The longitudinal speed of sound and minimum optical phonon frequency of 9 crystals that contain magnesium are listed in the table below. All values were calculated with PBE in VASP.

| crystal | structure | longitudinal speed of sound (km/s) | min. optical phonon at Γ (cm⁻¹) |
|---|---|---|---|
| Mg2HfGeO6 | R3 | 6.54 | 179.18 |
| MgGeN2 | P3m1 | 7.25 | 157.23 |
| Mg2SnO4 | Pbam | 7.00 | 93.37 |
| Mg3Se2S | I-4m2 | 5.02 | 73.21 |
| MgHf2O5 | Cmcm | 5.79 | 63.53 |
| Mg2SnSe3 | P-3m1 | 4.54 | 61.45 |
| Mg4CdS5 | R3m | 5.58 | 37.14 |
| Mg3Te2Se | P3m1 | 3.94 | 35.44 |
| Mg2Se3C2O3 | C2 | 3.73 | 35.07 |

The highest minimum optical phonon frequency in the table is found for Mg2HfGeO6 (179.18 cm⁻¹), and the lowest minimum optical phonon frequency for Mg2Se3C2O3 (35.07 cm⁻¹). A broad positive relation between minimum optical phonon frequency and longitudinal speed of sound is seen: the crystals with a higher minimum optical phonon frequency mostly show a higher longitudinal speed of sound. One deviation is seen for Mg2HfGeO6 compared with MgGeN2: the minimum optical phonon frequency is higher for Mg2HfGeO6 (179.18 cm⁻¹) than for MgGeN2 (157.23 cm⁻¹), whereas the longitudinal speed of sound of Mg2HfGeO6 (6.54 km/s) is lower than that of MgGeN2 (7.25 km/s). The 4 crystals that contain selenium have a mean minimum optical phonon frequency of 51.29 cm⁻¹, compared with 106.09 cm⁻¹ for the remaining crystals.